## Crystals of three elements, calculated densities of states near the Fermi level

We ran optB88-vdW calculations in Quantum ESPRESSO 7.5 for 8 crystals of three elements. The table shows the resulting densities of states near the Fermi level. Before these calculations, all structures had been relaxed with r2SCAN. The column for mean atomic mass comes from the formula alone.

| crystal | mean atomic mass (u) | DOS within 0.2 eV of the Fermi level (states/eV per atom) |
|---|---|---|
| In3AsP2 (P-3m1) | 80.2 | 0.5 |
| Ti2W3N5 (P-6m2) | 71.7 | 0.3 |
| ZrTiS4 (R-3m) | 44.6 | 0.4 |
| VW2Si6 (Fmmm) | 65.2 | 0.3 |
| InSiB (P6_3/mmc) | 51.2 | 0.2 |
| MgGeSb2 (R-3m) | 85.1 | 0.6 |
| Al3AsP2 (P-3m1) | 36.3 | 0.3 |
| La2InNi2 (P4/mbm) | 102.0 | 0.7 |

The density of states near the Fermi level tends to follow the mean atomic mass. Higher values of one mostly come with higher values of the other. Compare Ti2W3N5 (mean atomic mass 71.7 u, density of states near the Fermi level 0.3 states/eV per atom) with ZrTiS4 (mean atomic mass 44.6 u, density of states near the Fermi level 0.4 states/eV per atom). Here the crystal with the higher mean atomic mass has the lower density of states near the Fermi level. The comparison of InSiB with Al3AsP2 gives one more exception. Here InSiB has the higher mean atomic mass of the two, at 51.2 u compared with 36.3 u. But InSiB has a lower density of states near the Fermi level, at 0.2 states/eV per atom compared with 0.3 states/eV per atom for Al3AsP2. La2InNi2 has the highest density of states near the Fermi level here (0.7 states/eV per atom). InSiB has the lowest (0.2 states/eV per atom).